Here we collect the volume per atom and elastic constant C13 of 8 crystals of space group R3m. Every value was calculated with PET-MAD-S 1.6, using UPET.

\begin{tabular}{lrr}
\hline
crystal & volume per atom (Å³) & C13 (GPa) \\
\hline
SiSnPb3 & 35.745 & 27 \\
NaAgBrCl & 23.569 & 28 \\
SrCuAgSi & 21.433 & 31 \\
Al2TeC & 19.227 & 32 \\
In4AsP2N & 23.590 & 42 \\
GeSn5C2 & 22.191 & 45 \\
Si4GeSn3C8 & 12.669 & 63 \\
Al2In2BN5 & 11.519 & 105 \\
\hline
\end{tabular}

The volume per atom ranges from 11.519 Å³ for Al2In2BN5 up to 35.745 Å³ for SiSnPb3. A larger volume per atom mostly goes with a lower elastic constant C13 in this table, although the trend is not strict. In4AsP2N goes against this: its volume per atom is larger than that of SrCuAgSi (23.590 Å³ against 21.433 Å³), yet its elastic constant C13 is higher (42 GPa against 31 GPa).